## Results for crystals that contain rubidium: elastic constant C12, Young's modulus and mean nearest-neighbour distance

For 18 crystals that contain rubidium, the elastic constant C12, Young's modulus and mean nearest-neighbour distance were computed at the MACE-MPA-0 level in MACE and are listed here.

```
crystal     structure  C12 (GPa)  Young's modulus (GPa)  mean nearest-neighbour distance (Å)
Rb5Sr2As3      I4/mmm       14.7                  24.66                                3.474
RbPb2AsBr2      P-6m2       18.2                  28.35                                3.235
Rb2Ca2SbAs       P4mm        8.0                  28.25                                3.231
RbLi2Sb       Heusler       12.8                  22.93                                3.192
Rb6IClO2       P4/mmm       10.6                  28.57                                3.001
Rb2PtBr6        Fm-3m        5.9                  16.14                                2.806
RbInS2         I4/mcm       11.9                  29.77                                2.757
RbMg2AsSe       I-4m2       28.0                  17.73                                2.686
RbOs2Se6        Fd-3m       27.2                  41.02                                2.614
RbScZnN2        P-4m2       62.5                  54.76                                2.318
RbScCuN2        P-4m2       75.1                  41.39                                2.304
RbTaCuN2        P-4m2       84.0                  44.13                                2.253
RbYHf2O6       P4/mmm       86.1                 218.53                                2.208
RbLiBi2O6          R3       34.1                  94.94                                2.186
Rb2KTa3O9        P3m1       67.9                 110.70                                2.129
RbIO4           F-43m       10.3                  11.17                                2.080
RbGaSiO4         P6_3       33.9                  88.16                                1.875
RbLiSO4          P6_3       26.0                  47.34                                1.780
```

- Crystals with a higher elastic constant C12 mostly had a higher Young's modulus as well, though not in every case.
- The trend did not hold for RbMg2AsSe and RbInS2: RbMg2AsSe had the higher elastic constant C12 (28.0 GPa, against 11.9 GPa for RbInS2), but its Young's modulus, 17.73 GPa, was lower than that of RbInS2, 29.77 GPa.
- For the 3 crystals that contain nitrogen, the mean elastic constant C12 came to 73.9 GPa, compared with 26.4 GPa for the others.
- The elastic constant C12 was highest for RbYHf2O6 (86.1 GPa) and lowest for Rb2PtBr6 (5.9 GPa).